## Calculated net spin moment per atom, volume per atom and formation energy of crystals of space group Fm-3m

The following values are calculated, not measured: net spin moment per atom, volume per atom and formation energy for 7 crystals of space group Fm-3m, obtained with PBE+U in VASP. Note that the mean atomic mass column comes from the chemical formula, not from the calculations.

```
crystal     net moment per atom (μB)  volume per atom (Å³)  formation energy (eV/atom)  mean atomic mass (u)
Sr2CrReO6                       0.10                  12.4                      -2.666                    51
Eu2ZrHfO6                       1.40                  14.3                      -3.704                    67
Cs2MnAuF6                       0.40                  18.0                      -2.465                    63
Rb2CrInF6                       0.00                  18.9                      -2.862                    45
Rb2LiGdCl6                      0.70                  29.2                      -2.484                    55
Rb2NaGdCl6                      0.70                  32.0                      -2.483                    56
Rb2KGdCl6                       0.70                  36.4                      -2.489                    58
```

The net spin moment per atom ranges from 0.00 μB for Rb2CrInF6 to 1.40 μB for Eu2ZrHfO6. As a rule, though not without exceptions, a higher mean atomic mass goes together with a larger net spin moment per atom in this table. This does not hold for Cs2MnAuF6 and Rb2LiGdCl6. Although the mean atomic mass of Cs2MnAuF6 is higher (63 u compared with 55 u), its net spin moment per atom is smaller (0.40 μB compared with 0.70 μB).